The table below lists lattice parameter c, minimum direct gap and transverse speed of sound for 9 crystals of space group R-3c that contain carbon. These are calculated values, obtained with PBEsol using VASP 6.6.1.

```
crystal	c (Å)	minimum direct gap (eV)	transverse speed of sound (km/s)
CaSe3C	21.33	1.081	1.60
CaCS3	20.36	1.627	2.31
CdSe3C	19.85	0.568	1.66
CdCS3	18.91	1.413	2.24
ZnCS3	17.74	0.998	2.81
CaCO3	16.86	5.097	3.46
CdCO3	16.18	3.694	2.65
MgCO3	14.88	5.579	4.72
ZnCO3	14.88	4.539	3.52
```

The transverse speed of sound and the lattice parameter c broadly run in opposite directions here. A higher transverse speed of sound usually means a smaller lattice parameter c, though not in every case. The trend does not hold everywhere. CaCS3 has a higher transverse speed of sound than CdSe3C (2.31 km/s vs. 1.66 km/s), and still its lattice parameter c (20.36 Å) is larger than that of CdSe3C (19.85 Å). The mean transverse speed of sound is 3.59 km/s for the 4 crystals that contain oxygen and 2.12 km/s for all the others.